I ran 10 crystals that contain molybdenum through ABINIT at the LDA level. The table gives their Fermi velocities. The structures were relaxed first, with PBE. These calculations used them as they were. The mean atomic mass is not a result of the runs. It comes from the formula.

```json
[
  {"crystal": "WMo", "structure": "Cmmm", "mean atomic mass (u)": 139.90, "mean Fermi velocity (×10⁵ m/s)": 7.582},
  {"crystal": "NbW2Mo", "structure": "Imm2", "mean atomic mass (u)": 139.13, "mean Fermi velocity (×10⁵ m/s)": 7.514},
  {"crystal": "TaMo2", "structure": "CdI2 type", "mean atomic mass (u)": 124.28, "mean Fermi velocity (×10⁵ m/s)": 7.121},
  {"crystal": "NbWMo2", "structure": "Heusler", "mean atomic mass (u)": 117.16, "mean Fermi velocity (×10⁵ m/s)": 7.023},
  {"crystal": "MoN", "structure": "I4/mmm", "mean atomic mass (u)": 54.98, "mean Fermi velocity (×10⁵ m/s)": 4.701},
  {"crystal": "NbMoN2", "structure": "P-6m2", "mean atomic mass (u)": 54.22, "mean Fermi velocity (×10⁵ m/s)": 3.819},
  {"crystal": "MoSiC2", "structure": "P3m1", "mean atomic mass (u)": 37.01, "mean Fermi velocity (×10⁵ m/s)": 3.650},
  {"crystal": "TiMoCN", "structure": "P3m1", "mean atomic mass (u)": 42.46, "mean Fermi velocity (×10⁵ m/s)": 2.594},
  {"crystal": "PtMoSi", "structure": "half-Heusler", "mean atomic mass (u)": 106.37, "mean Fermi velocity (×10⁵ m/s)": 2.389},
  {"crystal": "CoMoSi", "structure": "half-Heusler", "mean atomic mass (u)": 60.99, "mean Fermi velocity (×10⁵ m/s)": 1.750}
]
```

For Fermi velocity, WMo is at the top with 7.582 ×10⁵ m/s. CoMoSi is at the bottom with 1.750 ×10⁵ m/s. Fermi velocity and mean atomic mass tend to go together. Where the Fermi velocity is higher, the mean atomic mass is usually higher too. The trend breaks for NbMoN2 and PtMoSi. Their Fermi velocities are 3.819 ×10⁵ m/s and 2.389 ×10⁵ m/s, their mean atomic masses 54.22 u and 106.37 u. So NbMoN2 has the higher Fermi velocity but a lower mean atomic mass.